Below are the formation energy and effective electron mass for 14 crystals that contain potassium. All values are my own calculations, done with PBE in GPAW.

| crystal | formation energy (eV/atom) | electron mass (mₑ) |
|---|---|---|
| KAuTe5 (Ibam) | -0.2620 | 0.339 |
| Cs2K2Ag2BiSb (Pm) | -0.3610 | 0.206 |
| K3NbAg6P2S12 (I222) | -0.5612 | 0.463 |
| KBiS2 (R-3m) | -0.8124 | 0.250 |
| K5AgS3 (P-62m) | -0.8258 | 0.317 |
| KLiS2 (P3m1) | -0.8453 | 0.505 |
| KBiO2 (R-3m) | -1.2708 | 0.354 |
| KNa2SbCl6 (P4/m) | -1.3674 | 0.255 |
| K3I2Br (P-3m1) | -1.6845 | 0.363 |
| Cs3K2Cl5 (P4/mmm) | -1.9365 | 0.385 |
| CsK3Cl4 (Pm-3m) | -1.9731 | 0.459 |
| KV2SbO8 (R-3) | -2.0204 | 2.863 |
| K2ClF (Pma2) | -2.2676 | 0.529 |
| CsKF2 (R-3m) | -2.6457 | 0.466 |

- The formation energy ranges from -2.6457 eV/atom for CsKF2 to -0.2620 eV/atom for KAuTe5.
- As a rule in this table, a larger effective electron mass goes together with a lower formation energy.
- An exception is K3NbAg6P2S12: its effective electron mass is larger than that of KNa2SbCl6 (0.463 mₑ against 0.255 mₑ), yet its formation energy is higher (-0.5612 eV/atom against -1.3674 eV/atom).
- KLiS2 and Cs3K2Cl5 also go against the trend: KLiS2 has the larger effective electron mass (0.505 mₑ against 0.385 mₑ), yet its formation energy is higher, -0.8453 eV/atom against -1.9365 eV/atom for Cs3K2Cl5.
- Similar effective electron mass does not mean similar formation energy here: K3NbAg6P2S12 (0.463 mₑ, -0.5612 eV/atom) and CsKF2 (0.466 mₑ, -2.6457 eV/atom).